Calculated values of minimum direct gap, minimum optical phonon frequency, maximum zone-centre phonon frequency without LO shift and mean nearest-neighbour distance for 8 crystals of space group P4/mmm are given below. All runs used PBEsol in Quantum ESPRESSO.

```
crystal     minimum direct gap (eV)  min. optical phonon at Γ (cm⁻¹)  max. phonon at Γ, no LO shift (cm⁻¹)  mean nearest-neighbour distance (Å)
ScH2F                         2.025                          -343.40                               1480.41                               1.9515
Cs2SrV4O12                    2.616                            19.45                                990.03                               1.8897
GaAlN2                        2.202                           224.17                                640.64                               2.0707
SrCdF4                        4.133                           109.87                                375.96                               2.3878
BaTiSO2                       0.814                          -394.81                                374.14                               2.2761
K2PdCl4                       1.518                            78.03                                335.92                               2.5562
Rb2PtCl4                      1.984                            63.66                                332.01                               2.5930
CsRbIBr                       3.838                            24.44                                 84.79                               3.6005
```

In most cases, a crystal with a larger mean nearest-neighbour distance showed a lower maximum zone-centre phonon frequency without LO shift. ScH2F and Cs2SrV4O12 were one exception. Although ScH2F had the larger mean nearest-neighbour distance (1.9515 Å, against 1.8897 Å for Cs2SrV4O12), its maximum zone-centre phonon frequency without LO shift of 1480.41 cm⁻¹ was higher than the 990.03 cm⁻¹ of Cs2SrV4O12.

Where the table gave a negative phonon frequency, that frequency was imaginary, and the structure was therefore not stable in this form.